# Change in volume per atom and distance to the site's neighbours computed for point defects in crystals that contain lutetium

Listed below are change in volume per atom and distance to the site's neighbours for 10 point defects in crystals that contain lutetium. None of the values is measured, since all come from PBEsol calculations in VASP.

| crystal | crystal structure | defect | change in volume (%) | mean distance to neighbours (Å) |
|---|---|---|---|---|
| LuTaO4 | C2/c | Nb-doped, cell of 24 atoms | -0.07 | 1.90 |
| LuAl3N4 | P3m1 | 8.33% Cd | 2.57 | 2.19 |
| LuAgO2 | R-3m | Mn-doped, cell of 28 atoms | -0.60 | 1.87 |
| LuFe2 | cubic Laves | Cu-doped, cell of 24 atoms | 1.04 | 2.54 |
| LaLuSi2O7 | C2 | 25% Al | 1.30 | 1.76 |
| LuAlGa2O6 | R3 | Zn-doped, cell of 40 atoms | 1.66 | 2.06 |
| LaLuO3 | P3m1 | 16.7% Hf | -1.11 | 2.15 |
| LuAl3O6 | R3 | Hg-doped, cell of 40 atoms | 2.36 | 2.27 |
| LuYTa2O8 | C2 | 6.25% F | 0.51 | 2.11 |
| RbLuF4 | R-3m | Sr-doped, cell of 24 atoms | -1.58 | 2.46 |

Cu-doped LuFe2 shows the largest distance to the site's neighbours in the table, with 2.54 Å. LaLuSi2O7 with 25% Al lies at the other end, with 1.76 Å. No systematic trend links the distance to the site's neighbours to the change in volume per atom in this set. Averaged over the 7 crystals that contain oxygen, the distance to the site's neighbours is 2.02 Å. For the rest of the table the mean is 2.40 Å.